Films with (110) faces: calculated surface energy, electron affinity and mean nearest-neighbour distance

Using GPAW with PBEsol, I obtained surface energy, electron affinity and mean nearest-neighbour distance for 13 films with (110) faces. These are listed in the table.

| crystal | crystal structure | film | surface energy (J/m²) | electron affinity (eV) | mean nearest-neighbour distance (Å) |
|---|---|---|---|---|---|
| LiI(110) | rock salt | 10.5 Å | 0.24 | 2.103 | 2.84 |
| ZnTe(110) | zinc blende | 17.2 Å | 0.34 | 3.546 | 2.60 |
| KF(110) | rock salt | 9.4 Å | 0.43 | 0.866 | 2.57 |
| SnSeS(110) | Imma | 8.0 Å | 0.33 | 5.135 | 2.56 |
| SnSe2(110) | I-42d | 10.2 Å | 0.52 | 4.821 | 2.49 |
| Ga2GeS(110) | I-42d | 7.9 Å | 0.63 | 4.014 | 2.41 |
| CdGeP2(110) | I-42d | 8.1 Å | 0.72 | 4.505 | 2.36 |
| ZnS(110) | zinc blende | 7.6 Å | 0.53 | 3.598 | 2.27 |
| GeS2(110) | I-42d | 11.8 Å | 0.60 | 4.613 | 2.19 |
| GaB2As3(110) | Cmc2_1 | 5.4 Å | 0.96 | 4.572 | 2.09 |
| Si3GeC2(110) | C222_1 | 4.5 Å | 1.31 | 4.216 | 1.91 |
| TiO2(110) | I4_1/amd | 6.7 Å | 1.39 | 4.333 | 1.85 |
| HfSiO4(110) | I4_1/amd | 4.7 Å | 1.38 | 3.893 | 1.74 |

As a rule, the surface energy is lower where the mean nearest-neighbour distance is larger, though not in every case. Ga2GeS(110) and ZnS(110) are an exception. Ga2GeS(110) has the larger mean nearest-neighbour distance (2.41 Å against 2.27 Å). Yet its surface energy is higher, at 0.63 J/m² against 0.53 J/m². I find the highest surface energy for TiO2(110) (1.39 J/m²) and the lowest for LiI(110) (0.24 J/m²).